The band gaps given here for 7 crystals of space group P-6m2 were obtained by calculation, with PBEsol as the method and Elk 10.4.9 as the code. The mean atomic mass listed here is derived from the formula, not computed by the workflow.

| crystal | band gap (eV) | mean atomic mass (u) |
|---|---|---|
| In3Ag4Au | 0.0 | 122 |
| PtIr3 | 0.0 | 193 |
| CaLiAs | 0.2 | 41 |
| SiGe | 0.3 | 50 |
| BaLiAs | 0.5 | 73 |
| SrLiAs | 0.6 | 56 |
| MgZnO2 | 1.2 | 30 |

With one element stepping down its group through CaLiAs 0.2 eV, SrLiAs 0.6 eV, BaLiAs 0.5 eV, the band gap follows no single direction. Across the table, crystals with a larger band gap mostly have a lower mean atomic mass, although the link is not strict. The tendency does not hold for BaLiAs and CaLiAs. Here the crystal with the larger band gap is BaLiAs (0.5 eV against 0.2 eV), but the mean atomic mass of BaLiAs (73 u) is higher than that of CaLiAs (41 u).